I computed the outward shift of the neighbours and gap between filled and empty levels for 8 point defects in crystals that contain selenium with PBE, using GPAW, and collect the results in the following table.

| crystal | crystal structure | defect | mean outward shift of neighbours (Å) | gap between filled and empty levels (eV) |
|---|---|---|---|---|
| Hf3Se2S4 | – | Se-on-S antisite (site 2 of 4), sheet, cell of 27 atoms | 0.014 | 0.90 |
| Ge2SnTe2Se | P3m1 | Ge vacancy (6-fold site), cell of 23 atoms | 0.028 | 0.00 |
| Cd2HgSeS2 | P3m1 | Hg-on-Se antisite, +1.6% biaxial strain in the (0001) plane, cell of 24 atoms | 0.154 | 0.16 |
| Bi2Se3 | – | Se vacancy (3-fold site), sheet, cell of 34 atoms | -0.068 | 0.49 |
| BaAg2SnSe4 | I222 | Ba vacancy, cell of 31 atoms | 0.068 | 0.00 |
| Sn4SeS7 | R3m | S-on-Sn antisite (next to 6 S), cell of 24 atoms | -0.114 | 0.97 |
| Cd4SeS3 | P-43m | S-on-Se antisite, cell of 32 atoms | -0.085 | 0.89 |
| Sb4Te5Se | – | Se-on-Te antisite (site 2 of 3), sheet, cell of 20 atoms | -0.025 | 0.52 |

The outward shift of the neighbours is largest for the Hg-on-Se antisite in Cd2HgSeS2, with 0.154 Å, and smallest for the S-on-Sn antisite in Sn4SeS7, with -0.114 Å. The gap between filled and empty levels and the outward shift of the neighbours tend to move in opposite directions: where the gap between filled and empty levels is larger, the outward shift of the neighbours is mostly smaller. Not every pair follows this. For the Se-on-S antisite in Hf3Se2S4 the gap between filled and empty levels is 0.90 eV and for the Se vacancy in Bi2Se3 it is 0.49 eV, so the Se-on-S antisite in Hf3Se2S4 has the larger gap between filled and empty levels, yet the outward shift of the neighbours of the Se-on-S antisite in Hf3Se2S4, 0.014 Å, is larger than that of the Se vacancy in Bi2Se3, -0.068 Å.